Below are PBEsol results for 7 crystals of space group P-43m. The calculations were run in VASP and give the mean nearest-neighbour distance and band gap of each crystal.

```
crystal	mean nearest-neighbour distance (Å)	band gap (eV)
CaLi3GaTe4	2.7271	0.624
ScIn3N4	2.1185	1.107
Al4As3N	2.1624	0.000
ScGa3N4	1.9758	2.359
ScAl3N4	1.9338	3.163
GaIn3Bi4	2.8200	0.000
MgSc4P4O	2.1982	0.000
```

In the series ScAl3N4 3.163 eV, ScGa3N4 2.359 eV, ScIn3N4 1.107 eV, one element moves down its group. The band gap falls at each step. In this table, the band gap mostly falls as the mean nearest-neighbour distance rises. A few crystals may depart from this. The trend does not hold for CaLi3GaTe4 and Al4As3N. CaLi3GaTe4 has a larger mean nearest-neighbour distance than Al4As3N (2.7271 Å and 2.1624 Å). Its band gap of 0.624 eV is still larger than the 0.000 eV of Al4As3N. The 4 crystals that contain scandium have a mean band gap of 1.657 eV. For the others, the mean is 0.208 eV. A known tendency of PBEsol is to give band gaps that are smaller than measured values.